Each row gives work function and density of states near the Fermi level for one of 6 films with (111) faces. The values come from LDA calculations in Quantum ESPRESSO. Structures were taken from an earlier relaxation with PBE.

\begin{tabular}{lrrrr}
\hline
crystal & crystal structure & film & work function (eV) & DOS within 0.2 eV of the Fermi level (states/eV per atom) \\
\hline
Ru(111) & fcc & 11.0 Å & 5.301 & 1.297 \\
Ta4Au(111) & – & 10 Å, Au at the surface & 4.951 & 1.167 \\
NiSi2(111) & fluorite & 9.4 Å & 4.716 & 0.371 \\
LiZn(111) & Fd-3m & 14.2 Å & 3.096 & 0.344 \\
Ir2P(111) & antifluorite & 9.7 Å & 5.288 & 0.333 \\
Au(111) & fcc & 7.2 Å & 5.639 & 0.332 \\
\hline
\end{tabular}

Knowing the work function of a crystal here says little about its density of states near the Fermi level. For Au(111) the work function is 5.639 eV, the largest value here. For LiZn(111) it is 3.096 eV, the smallest value. Ru(111) and Ir2P(111) have nearly the same work function, 5.301 eV and 5.288 eV. Their densities of states near the Fermi level differ clearly: 1.297 states/eV per atom against 0.333 states/eV per atom.